**Films with (001) faces: ionisation energy, minimum direct gap and electron affinity**

Here we list 9 films with (001) faces together with their ionisation energy, minimum direct gap and electron affinity. The values are results of PBE calculations that we run in VASP.

```
crystal       crystal structure                   film  ionisation energy (eV)  minimum direct gap (eV)  electron affinity (eV)
GeO2(001)                     –  9 Å, O at the surface                   7.003                     0.47                   6.535
Sn(001)                 diamond        8.3 Å, H-capped                   5.037                     0.75                   4.283
SnS2(001)                 Fd-3m                 10.5 Å                   6.003                     0.90                   5.105
Mg4ZnO5(001)               Immm                 22.6 Å                   4.630                     1.83                   2.805
Al4SiO8(001)               C2/m                  7.4 Å                   6.511                     2.34                   4.172
MgO(001)              rock salt                 10.6 Å                   5.230                     3.57                   1.658
LuScO3(001)                C2/m                 17.6 Å                   6.090                     3.93                   2.297
CsCl(001)             rock salt                 10.6 Å                   5.766                     4.61                   1.162
MgF2(001)                rutile                  7.7 Å                   7.790                     5.91                   1.896
```

Of all crystals in the table, GeO2(001) has the largest electron affinity (6.535 eV) and CsCl(001) the smallest (1.162 eV). In most cases, a larger minimum direct gap goes together with a smaller electron affinity.

Compare SnS2(001) with Sn(001): SnS2(001) has the larger minimum direct gap, 0.90 eV against 0.75 eV, while its electron affinity of 5.105 eV is larger than the 4.283 eV of Sn(001). A mean electron affinity of 2.120 eV holds for the 3 crystals that contain magnesium, against 3.926 eV for the remaining ones.